The transverse speed of sound, elastic constant C33, bulk modulus and maximum zone-centre phonon frequency without LO shift of 13 crystals of space group R3m were computed in UPET 0.3.1 at the PET-OMat-S level and are listed here.

| crystal | transverse speed of sound (km/s) | C33 (GPa) | bulk modulus (GPa) | max. phonon at Γ, no LO shift (cm⁻¹) |
|---|---|---|---|---|
| Al5NiCu | 2.6 | 155.5 | 98.91 | 329.6 |
| Cd5Te2S3 | 1.7 | 75.4 | 43.73 | 271.9 |
| AlIn6As2N5 | 2.1 | 163.9 | 87.86 | 530.1 |
| Ni4PdPt2 | 2.4 | 327.0 | 204.01 | 273.6 |
| V2NiPtSi2 | 2.7 | 263.1 | 157.92 | 333.4 |
| AlCu2Ir | 1.8 | 293.5 | 176.80 | 309.7 |
| HfTaVC2 | 3.4 | 413.4 | 217.45 | 668.9 |
| MgZn3Cd3Se7 | 2.0 | 89.1 | 47.85 | 300.7 |
| ZrNbSiGe | 2.7 | 161.6 | 126.50 | 367.5 |
| LaZnFeO4 | 2.8 | 172.6 | 125.40 | 634.7 |
| Al6InSb7 | 2.4 | 92.5 | 46.40 | 315.0 |
| In7As5P2 | 2.3 | 100.1 | 50.66 | 299.0 |
| ZnCuTeS | 1.5 | 94.5 | 55.71 | 316.5 |

In most pairs, the crystal with the higher bulk modulus also has the higher elastic constant C33. Al5NiCu and AlIn6As2N5 run against this tendency: Al5NiCu has the higher bulk modulus (98.91 GPa against 87.86 GPa), yet its elastic constant C33 is lower, 155.5 GPa against 163.9 GPa.

The highest bulk modulus in the table belongs to HfTaVC2, at 217.45 GPa, and the lowest to Cd5Te2S3, at 43.73 GPa. Of the crystals listed, 3 contain indium. Their mean bulk modulus is 61.64 GPa, while that of the others is 125.43 GPa. Calculations of this kind do not show whether all of these crystals can be made. Some exist only on paper.